**Lattice parameter a, lattice parameter b and formation energy of crystals of space group Pmmn that contain carbon, calculated values**

I computed the lattice parameter a, lattice parameter b and formation energy for 11 crystals of space group Pmmn that contain carbon with MACE-MPA-0, using MACE, and collect the results in the following table.

```
crystal  a (Å)  b (Å)  formation energy (eV/atom)
Nb2SiC    3.13  4.715                      −0.393
HfNb3C4   3.18  5.299                      −0.590
Ti2SiC    3.03  4.698                      −0.591
Zr2SiC    3.32  5.089                      −0.634
Hf2SiC    3.25  5.043                      −0.665
ZrNbC2    3.25  4.616                      −0.734
ZrTa2C3   3.20  4.541                      −0.752
ZrTiC2    3.22  4.569                      −0.801
Nb3CN2    3.21  4.452                      −0.814
ZrHfC2    3.32  4.689                      −0.949
Hf2CN     3.25  4.564                      −1.489
```

- I find the largest lattice parameter b for HfNb3C4 (5.299 Å) and the smallest for Nb3CN2 (4.452 Å).
- In most cases, the crystal with the higher formation energy also has the larger lattice parameter b.
- The tendency does not hold for ZrTa2C3 and ZrHfC2: although the formation energy of ZrTa2C3 (−0.752 eV/atom) is higher than that of ZrHfC2 (−0.949 eV/atom), the lattice parameter b of ZrTa2C3 (4.541 Å) is smaller than that of ZrHfC2 (4.689 Å).
- I find no steady trend in the lattice parameter b as one element is replaced by the next heavier one in its group: Ti2SiC 4.698 Å, Zr2SiC 5.089 Å, Hf2SiC 5.043 Å.